### Values of band gaps across crystals that contain tantalum

We ran HSEsol calculations in VASP 6.6.1 on 8 crystals that contain tantalum and collected their band gaps in the table below. The atomic positions and cell shapes used here were obtained earlier with PBEsol. Unlike the other columns, the mean atomic mass is simply worked out from the formula.

| crystal | structure | band gap (eV) | mean atomic mass (u) |
|---|---|---|---|
| TaP | I4_1md | 0.0 | 106.0 |
| Ta2Hg2O7 | Fd-3m | 2.0 | 79.6 |
| Ba2TaBiO6 | Fm-3m | 3.6 | 76.1 |
| KTa3O8 | Pmmn | 4.6 | 59.2 |
| SrTaPbBiO6 | Cm | 2.9 | 78.1 |
| TaNbB2O8 | I-4m2 | 4.5 | 35.3 |
| TaInO4 | P2/c | 5.2 | 60.0 |
| Ba2ScTaO6 | Fm-3m | 4.6 | 59.7 |

Of all the entries, TaInO4 has the largest band gap, at 5.2 eV, and TaP has the smallest, at 0.0 eV. On the whole, the mean atomic mass goes down as the band gap goes up. Expect some exceptions. Take TaInO4 (band gap 5.2 eV, mean atomic mass 60.0 u) and TaNbB2O8 (band gap 4.5 eV, mean atomic mass 35.3 u). The first has the larger band gap, but its mean atomic mass is higher, which goes against the trend.